### Calculated density, minimum optical phonon frequency and maximum zone-centre phonon frequency without LO shift of crystals of two elements

Using UPET, the density, minimum optical phonon frequency and maximum zone-centre phonon frequency without LO shift of 17 crystals of two elements were calculated with PET-MAD-S 1.6. The results are tabulated below. The mean atomic mass was obtained from the formula, not from the calculations.

| crystal | mean atomic mass (u) | density (g/cm³) | min. optical phonon at Γ (cm⁻¹) | max. phonon at Γ, no LO shift (cm⁻¹) |
|---|---|---|---|---|
| In2Se3 (C2/m) | 93 | 5.65 | -50.4 | 228.2 |
| MgAg2 (cubic Laves) | 80 | 6.85 | -30.8 | 252.3 |
| Hf6Ta (I4/mmm) | 179 | 13.65 | 47.7 | 152.8 |
| Hg2Pt (P4/mmm) | 199 | 14.79 | 51.6 | 162.2 |
| YPb3 (Cu3Au type) | 178 | 10.25 | 58.8 | 114.1 |
| Ag3Pt (Pmmm) | 130 | 12.85 | 62.0 | 167.9 |
| PbC5 (P3m1) | 45 | 7.54 | 63.9 | 1173.0 |
| ZrO2 (P4_2/nmc) | 41 | 6.03 | 68.1 | 646.9 |
| SiGe (wurtzite) | 50 | 3.91 | 81.5 | 413.3 |
| CdO2 (Pa-3) | 48 | 6.41 | 85.9 | 903.0 |
| AgAu (P4/mmm) | 152 | 14.37 | 92.5 | 146.9 |
| Si3Ge (R3m) | 39 | 3.14 | 100.1 | 495.6 |
| GaN (wurtzite) | 42 | 6.11 | 142.1 | 681.8 |
| TaAs2 (I4/mmm) | 110 | 10.98 | 143.6 | 216.1 |
| V2F (Fmmm) | 40 | 5.54 | 159.3 | 544.7 |
| Li2O (rutile) | 10 | 1.77 | 179.4 | 734.6 |
| Ti2Ni (antifluorite) | 51 | 5.25 | 204.6 | 246.9 |

Hg2Pt shows the highest density of the table and Li2O the lowest. In general, the mean atomic mass is higher where the density is higher. An exception is seen for PbC5 and In2Se3: PbC5 has the higher density of the two (7.54 g/cm³ against 5.65 g/cm³), yet its mean atomic mass is lower (45 u against 93 u). That In2Se3 is less dense than PbC5 despite heavier atoms is due to the room the atoms take up. Each occupies 27.4 Å³, compared with 9.8 Å³ in PbC5, and density is mean atomic mass over volume per atom. Averaged over the 3 crystals that contain silver, the density is 11.36 g/cm³. The remaining crystals average 7.22 g/cm³.

As is customary, imaginary phonon frequencies are reported here with a negative sign. A structure for which they appear is not stable in the form considered.